The table below lists the effective hole mass and band gap of 8 crystals of four elements, as I calculated them with r2SCAN in VASP. All calculations start from structures that I relaxed earlier with HSE06+D3. I did not calculate the mean atomic mass. It follows directly from the formula of each crystal.

```
crystal            hole mass (mₑ)  band gap (eV)  mean atomic mass (u)
Sb6Te3Se4S2 (P-1)           0.425          0.893                   100
H4CSN2 (P-42_1m)            2.291          4.057                    10
Bi2TeSeS (C2/m)             0.317          0.636                   131
H3C4S3N (P2_1/c)            1.197          0.812                    15
H4CN2O (P-42_1m)            4.991          5.656                     8
H4SeCN2 (Pmc2_1)            1.177          3.277                    15
H4SeCN2 (P-42_1m)           2.220          3.692                    15
Bi6Te3Se4S2 (P-1)           0.749          1.292                   134
```

I find that a larger band gap usually goes with a larger effective hole mass here. I note Bi6Te3Se4S2 and H3C4S3N as one departure from the rule. The band gap of Bi6Te3Se4S2 (1.292 eV) is larger than that of H3C4S3N (0.812 eV), and still its effective hole mass, 0.749 mₑ, is smaller than 1.197 mₑ.

No crystal here has a band gap above that of H4CN2O (5.656 eV) or below that of Bi2TeSeS (0.636 eV). For the crystals that contain sulfur, 5 in all, the band gap averages 1.538 eV, while the others average 4.208 eV.